**Properties of crystals that contain copper: basal-plane Drude plasma energy, Debye temperature and linear thermal expansion coefficient at 300 K**

The following entries cover 10 crystals that contain copper. Their basal-plane Drude plasma energy, Debye temperature and linear thermal expansion coefficient at 300 K are calculated values, obtained with PBEsol in VASP.

\begin{tabular}{lrrrr}
\hline
crystal & structure & basal-plane Drude plasma energy (eV) & elastic Debye temperature (K) & linear thermal expansion at 300 K (×10⁻⁶/K) \\
\hline
Al3Cu & I4/mmm & 10.61 & 406.5 & 20 \\
CuPt & R-3m & 7.94 & 332.6 & 10 \\
AlCuAg & P3m1 & 7.41 & 312.9 & 18 \\
NiCu & P4/mmm & 6.11 & 415.0 & 12 \\
SrCu2Ge2 & I4/mmm & 5.33 & 330.0 & 16 \\
Al3CoCu & P3m1 & 5.13 & 587.3 & 10 \\
CuW & P4/nmm & 5.12 & 303.2 & 8 \\
SrCuO2 & P4/mmm & 5.02 & 486.9 & 13 \\
YCu5 & P6/mmm & 4.63 & 348.7 & 13 \\
TlCu2S2 & I4/mmm & 3.49 & 218.2 & 28 \\
\hline
\end{tabular}

In this table the highest basal-plane Drude plasma energy belongs to Al3Cu (10.61 eV) and the lowest to TlCu2S2 (3.49 eV). The values give no sign of a systematic link between the Debye temperature and the basal-plane Drude plasma energy. A mean basal-plane Drude plasma energy of 7.72 eV is found for the 3 crystals that contain aluminium, and one of 5.38 eV for the remainder.